### Point defects in crystals that contain tellurium: maximum shift of a host atom, maximum gap near the Fermi level and outward shift of the neighbours

The table lists the maximum shift of a host atom, maximum gap near the Fermi level and outward shift of the neighbours of 9 point defects in crystals that contain tellurium, calculated with PBE+D3(BJ) in VASP.

| crystal | crystal structure | defect | max. shift of a host atom (Å) | max. gap near the Fermi level (eV) | mean outward shift of neighbours (Å) |
|---|---|---|---|---|---|
| GaIn3TeSe3 | P3m1 | In vacancy (site 2 of 3), cell of 31 atoms | 1.33 | 0.3 | −0.7 |
| As2Te3 | C2/m | As-on-Te antisite (site 3 of 3), cell of 30 atoms | 0.23 | 0.2 | −0.2 |
| ScSb3Te6 | R3m | Te vacancy (site 4 of 6), cell of 29 atoms | 0.22 | 0.3 | −0.2 |
| Sb2TeSe2 | R3m | Te vacancy, +2% biaxial strain in the (0001) plane, cell of 34 atoms | 0.19 | 0.2 | −0.1 |
| In4TeSe2S | R3m | Se-on-Te antisite, cell of 32 atoms | 0.05 | 0.3 | 0.0 |
| WMoTeS3 | P3m1 | Mo-on-W antisite, cell of 24 atoms | 0.01 | 0.3 | 0.0 |
| PbBi4Te7 | P-3m1 | Pb-on-Te antisite (site 4 of 4), cell of 36 atoms | 0.06 | 0.2 | 0.0 |
| W2TeS3 | Imm2 | S-on-W antisite (site 3 of 3), cell of 24 atoms | 0.10 | 0.3 | 0.0 |
| WMoTeSe3 | P3m1 | Te-on-Se antisite (site 3 of 3), cell of 24 atoms | 0.05 | 0.5 | 0.0 |

Crystals with a larger maximum shift of a host atom mostly have a smaller outward shift of the neighbours.